We calculate the Fermi velocity and density of states near the Fermi level of 7 crystals of space group P3m1 with PBE in VASP 6.6.1, and the table below gives the results. The crystal structures come from an earlier relaxation with PBEsol. We take the mean atomic mass from the formula, not from the calculations.

```
crystal,mean Fermi velocity (×10⁵ m/s),DOS within 0.2 eV of the Fermi level (states/eV per atom),mean atomic mass (u)
GaInSbP,3.603,0.2,84
InAuPdSn,7.892,0.5,134
AlCoAu,3.356,0.7,94
AlCoAg,3.230,0.7,65
Co2NiCu,3.538,0.8,60
AlCoCu,2.600,0.8,50
Co2NiPt,3.587,0.9,93
```

Crystals with a higher Fermi velocity mostly have a higher mean atomic mass as well. The tendency does not hold for GaInSbP and AlCoAu. Although GaInSbP has the higher Fermi velocity of the two, 3.603 ×10⁵ m/s against 3.356 ×10⁵ m/s, its mean atomic mass of 84 u is lower than the 94 u of AlCoAu. Averaged over the 3 crystals that contain aluminium, the Fermi velocity is 3.062 ×10⁵ m/s, against 4.655 ×10⁵ m/s for the remaining crystals. The Fermi velocity is highest for InAuPdSn, at 7.892 ×10⁵ m/s, and lowest for AlCoCu, at 2.600 ×10⁵ m/s. Going down the group in the series AlCoCu 2.600 ×10⁵ m/s, AlCoAg 3.230 ×10⁵ m/s, AlCoAu 3.356 ×10⁵ m/s, the Fermi velocity increases at every step.